Films that contain iron: density of states near the Fermi level and net spin moment per atom

Using GPAW and PBE, the density of states near the Fermi level and net spin moment per atom were calculated for 12 films that contain iron, as listed in the table below.

| crystal | crystal structure | film | DOS within 0.2 eV of the Fermi level (states/eV per atom) | net moment per atom (μB) |
|---|---|---|---|---|
| Mn2Fe3(001) | – | 7 Å, Mn at the surface | 1.016 | 2.4 |
| FeNi(11-20) | WC type | 8.8 Å | 0.983 | 1.7 |
| Fe2Ni2Pt(001) | – | 13 Å, Pt at the surface | 0.926 | 1.5 |
| Fe2CoNi(110) | P4/mmm | 6.2 Å | 0.921 | 2.1 |
| Fe4Co(0001) | R-3m | 4.1 Å | 0.806 | 2.6 |
| VFeCoSi(110) | F-43m | 6.0 Å | 0.801 | 0.2 |
| Fe2CoNiB2(110) | Fmm2 | 5.4 Å | 0.771 | 1.0 |
| LaMnFeGe2(100) | I-4m2 | 8.2 Å | 0.746 | 0.8 |
| LiCdFe2As2(100) | – | 8 Å, Cd at the surface | 0.659 | 0.6 |
| AlFeCo2(110) | P4/mmm | 8.1 Å | 0.626 | 1.2 |
| LiFeAs(100) | – | 8 Å, Li at the surface | 0.616 | 0.6 |
| FeCu3(110) | P4/mmm | 3.6 Å | 0.539 | 0.7 |

A higher density of states near the Fermi level tends to come with a larger net spin moment per atom in this table. VFeCoSi(110) does not fit this tendency. Its density of states near the Fermi level is higher than that of AlFeCo2(110) (0.801 states/eV per atom against 0.626 states/eV per atom), yet its net spin moment per atom is smaller (0.2 μB against 1.2 μB). FeNi(11-20) and Fe4Co(0001) are a further exception. FeNi(11-20) has the higher density of states near the Fermi level (0.983 states/eV per atom against 0.806 states/eV per atom), yet its net spin moment per atom is smaller (1.7 μB against 2.6 μB). Although the density of states near the Fermi level is almost the same for Fe4Co(0001) and VFeCoSi(110), at 0.806 states/eV per atom and 0.801 states/eV per atom, the net spin moment per atom differs clearly: 2.6 μB against 0.2 μB. Looking at the net spin moment per atom, VFeCoSi(110) is at the low end of the table with 0.2 μB and Fe4Co(0001) at the high end with 2.6 μB.